The table below lists the calculated gap between filled and empty levels and maximum atomic spin moment of 7 hydrogen interstitials in crystals that contain carbon, obtained with PBE in VASP.

| crystal | crystal structure | defect | gap between filled and empty levels (eV) | max. spin moment of an atom (μB) |
|---|---|---|---|---|
| SiC7 | P-42m | H interstitial, +0.8% biaxial strain in the (001) plane, cell of 33 atoms | 0.25 | 0.313 |
| GeC7 | P-43m | H interstitial, cell of 65 atoms | 0.64 | 0.354 |
| NaLiC2 | C2 | H interstitial, cell of 25 atoms | 1.37 | 0.311 |
| Si2CN4 | Aea2 | H interstitial, cell of 29 atoms | 0.64 | 0.288 |
| K2PdC2 | P-3m1 | H interstitial, cell of 31 atoms | 0.16 | 0.286 |
| Si2CO6 | C2 | H interstitial, cell of 37 atoms | 1.86 | 0.407 |
| C | diamond | H interstitial, cell of 33 atoms | 0.18 | 0.285 |

At one end of the range sits the H interstitial in Si2CO6, with a gap between filled and empty levels of 1.86 eV. At the other end is the H interstitial in K2PdC2, with 0.16 eV. Looking down the table, the crystals with a larger maximum atomic spin moment mostly show a larger gap between filled and empty levels as well.

The H interstitial in SiC7 does not fit this tendency: its maximum atomic spin moment is larger than that of the H interstitial in Si2CN4 (0.313 μB against 0.288 μB), yet its gap between filled and empty levels is smaller (0.25 eV against 0.64 eV). Compare the H interstitial in SiC7 (maximum atomic spin moment 0.313 μB, gap between filled and empty levels 0.25 eV) with the H interstitial in NaLiC2 (maximum atomic spin moment 0.311 μB, gap between filled and empty levels 1.37 eV): nearly equal in maximum atomic spin moment, yet clearly apart in gap between filled and empty levels.